**Calculated shear modulus and transverse speed of sound of crystals of space group Cm**

Below are the shear modulus and transverse speed of sound of 17 crystals of space group Cm. All values were calculated at the MACE-MPA-0 level with MACE 0.3.16.

| crystal | shear modulus (GPa) | transverse speed of sound (km/s) |
|---|---|---|
| GeSn2Pb3 | 8.3 | 1.087 |
| BaSr3I4O2 | 7.9 | 1.313 |
| InCoAgSe3 | 12.1 | 1.472 |
| Cu2GeSe3 | 16.3 | 1.736 |
| La4Te3SO4 | 20.3 | 1.785 |
| NiPd2RuSi8 | 17.9 | 1.817 |
| CaMg3Se4 | 11.6 | 1.946 |
| Zn2CdHgS4 | 21.1 | 2.035 |
| Zr3GeSn2 | 33.7 | 2.139 |
| Na2Mg2SbP | 12.1 | 2.275 |
| Zr2Ti2SeS7 | 25.3 | 2.656 |
| Co2Pt5RuSi8 | 77.9 | 2.748 |
| Fe2Co3Ni6Ru | 87.8 | 3.119 |
| TaNb3N4O4 | 56.9 | 3.159 |
| Co5NiPd | 96.6 | 3.218 |
| ScAl2InO6 | 57.0 | 3.547 |
| ZrHf2TiN4 | 133.9 | 3.641 |

The transverse speed of sound ranges from 1.087 km/s for GeSn2Pb3 to 3.641 km/s for ZrHf2TiN4. The transverse speed of sound and the shear modulus broadly rise together. Crystals with a higher transverse speed of sound mostly also have a higher shear modulus.

Compare Na2Mg2SbP with La4Te3SO4. The transverse speed of sound is 2.275 km/s for Na2Mg2SbP and 1.785 km/s for La4Te3SO4, so it is higher for Na2Mg2SbP, yet the shear modulus of Na2Mg2SbP, 12.1 GPa, is lower than the 20.3 GPa of La4Te3SO4. The 3 crystals that contain germanium have a mean transverse speed of sound of 1.654 km/s, against 2.481 km/s for the others.